Calculations with PBEsol in VASP gave the maximum gap near the Fermi level and defect formation energy listed here for 13 aluminium vacancies.

```
crystal,crystal structure,defect,max. gap near the Fermi level (eV),defect formation energy (eV)
K2NaAlF6,Fm-3m,"Al vacancy, cell of 39 atoms",5.57,17.020
LaAlO3,Imma,"Al vacancy, cell of 39 atoms",3.68,12.287
TaAlO4,C2/m,"Al vacancy, cell of 35 atoms",3.68,13.187
ScAl2InO6,R3,"Al vacancy (site 1 of 2), cell of 39 atoms",3.61,12.159
Al3InO6,R3,"Al vacancy (site 2 of 3), cell of 39 atoms",3.60,12.019
AlN,wurtzite,"Al vacancy, +2.4% biaxial strain in the (0001) plane, cell of 47 atoms",2.86,6.391
ScAl6GaN8,C2/m,"Al vacancy (site 2 of 3), cell of 47 atoms",2.74,7.619
MgAl2Se2S2,I4_1md,"Al vacancy, cell of 27 atoms",1.46,5.325
Al3Ga2InN6,Cm,"Al vacancy (site 3 of 3), cell of 35 atoms",1.40,9.397
ScAl3In2N6,P31m,"Al vacancy, cell of 35 atoms",1.30,8.972
AlSb,zinc blende,"Al vacancy, cell of 53 atoms",0.96,2.163
AlGaAg2Te4,I-4,"Al vacancy, cell of 31 atoms",0.66,2.512
Al4Sb3P,P-43m,"Al vacancy, cell of 31 atoms",0.56,2.295
```

Where the defect formation energy was higher, the maximum gap near the Fermi level was usually larger too. One exception was the Al vacancy in Al3Ga2InN6: its defect formation energy was higher than that of the Al vacancy in AlN (9.397 eV against 6.391 eV), yet its maximum gap near the Fermi level was smaller (1.40 eV against 2.86 eV). For the crystals that contain oxygen, 4 in all, the mean maximum gap near the Fermi level came to 3.64 eV. The others averaged 1.95 eV. Of all entries, the maximum gap near the Fermi level was largest for the Al vacancy in K2NaAlF6 (5.57 eV) and smallest for the Al vacancy in Al4Sb3P (0.56 eV).